Table of band gap, effective hole mass and effective electron mass: crystals of two elements

We ran LDA calculations in FLEUR MaX-R8.1 for 8 crystals of two elements, and the table shows the resulting band gap, effective hole mass and effective electron mass. Structure relaxation was done in an earlier step, using HSE06.

| crystal | structure | band gap (eV) | hole mass (mₑ) | electron mass (mₑ) |
|---|---|---|---|---|
| Nb2O5 | C2/m | 2.33 | 1.9 | 0.653 |
| BeO | P4_2/mnm | 7.20 | 1.2 | 0.608 |
| SrO | CsCl type | 2.66 | 0.7 | 0.496 |
| SnS2 | Fd-3m | 1.08 | 0.9 | 0.421 |
| BeSe | NiAs type | 0.51 | 0.4 | 0.415 |
| BeTe | zinc blende | 1.88 | 0.3 | 0.349 |
| ZnS | wurtzite | 1.87 | 0.4 | 0.156 |
| PbTe | rock salt | 0.70 | 0.1 | 0.123 |

On the whole, effective electron mass and effective hole mass rise together here: a larger effective electron mass usually comes with a larger effective hole mass. One exception is SrO. Its effective electron mass is larger than that of SnS2 (0.496 mₑ against 0.421 mₑ), yet its effective hole mass is smaller (0.7 mₑ against 0.9 mₑ). If you split the table, the 3 crystals that contain oxygen come to a mean effective hole mass of 1.3 mₑ, compared with 0.4 mₑ for the rest.